Density and isotopically pure lattice thermal conductivity at 300 K across crystals that contain oxygen, calculated values

For 9 crystals that contain oxygen I calculated the density and isotopically pure lattice thermal conductivity at 300 K with PET-MAD-S 1.6 in UPET 0.3.1. The results are in the table that follows.

```
crystal  structure  density (g/cm³)  lattice thermal conductivity at 300 K, single isotopes (W/(m K))
LaTaO4        P2/c             7.74                                                              5.64
YTaO4         P2/c             7.54                                                              6.77
Ba2SnO4     I4/mmm             6.60                                                              6.37
ZrO2      P4_2/nmc             6.03                                                              4.86
InBO3         R-3c             5.50                                                             15.80
YOF           R-3m             5.21                                                              6.66
MgZnO2         R3m             4.28                                                             47.50
KScO2         R-3m             3.52                                                              9.58
Si2N2O      Cmc2_1             2.80                                                             82.16
```

I find the highest isotopically pure lattice thermal conductivity at 300 K for Si2N2O, 82.16 W/(m K), and the lowest isotopically pure lattice thermal conductivity at 300 K for ZrO2, 4.86 W/(m K). Crystals with a higher density tend to have a lower isotopically pure lattice thermal conductivity at 300 K, though not in every case. I find that YTaO4 and ZrO2 break the tendency. YTaO4 has the higher density (7.54 g/cm³ to 6.03 g/cm³), while its isotopically pure lattice thermal conductivity at 300 K, 6.77 W/(m K), is higher than that of ZrO2, 4.86 W/(m K).